# Computed maximum atomic spin moment and maximum gap near the Fermi level of point defects in crystals that contain oxygen

The following table covers 15 point defects in crystals that contain oxygen and gives their maximum atomic spin moment and maximum gap near the Fermi level as calculated with PBEsol in SIESTA. A prior r2SCAN relaxation fixes the structures used here.

\begin{tabular}{lrrrr}
\hline
crystal & crystal structure & defect & max. spin moment of an atom (μB) & max. gap near the Fermi level (eV) \\
\hline
CaSO4 & Cmcm & Y-doped, cell of 48 atoms & 0.60 & 5.9 \\
K6Si2O7 & P2\_1/c & K vacancy (site 2 of 3), cell of 29 atoms & 0.15 & 3.8 \\
Ba3Nb2O8 & R-3m & Sn-doped, cell of 26 atoms & 0.25 & 3.7 \\
ScInSi2O7 & C2 & Cd-doped, cell of 44 atoms & 0.14 & 3.5 \\
Zr3SiO8 & P-43m & Zr vacancy, cell of 47 atoms & 0.68 & 3.2 \\
LiTaO3 & R3c & Hg-doped, cell of 70 atoms & 0.39 & 3.2 \\
SiO2 & P4\_12\_12 & 6.25\% Fe & 3.14 & 2.6 \\
YTaO4 & P2/c & 12.5\% N & 0.65 & 2.4 \\
LaAlO3 & Cmcm & Ge-doped, cell of 30 atoms & 0.39 & 2.3 \\
HfO2 & Pbca & P-doped, cell of 48 atoms & 0.50 & 2.2 \\
TaAlO4 & Pbcn & Ta vacancy, cell of 47 atoms & 1.05 & 2.0 \\
In2Si2O7 & Fd-3m & Ga-doped, cell of 44 atoms & 0.10 & 1.7 \\
WSnO4 & P2\_13 & In-doped, cell of 24 atoms & 0.54 & 1.7 \\
Ge2SnO6 & C2 & Bi-doped, cell of 36 atoms & 0.21 & 1.5 \\
ZnO & wurtzite & Pt-doped, cell of 36 atoms & 1.20 & 0.3 \\
\hline
\end{tabular}

The table shows no clear relation between the maximum atomic spin moment and the maximum gap near the Fermi level. SiO2 with 6.25% Fe has the largest maximum atomic spin moment in the table, at 3.14 μB, and Ga-doped In2Si2O7 the smallest, at 0.10 μB.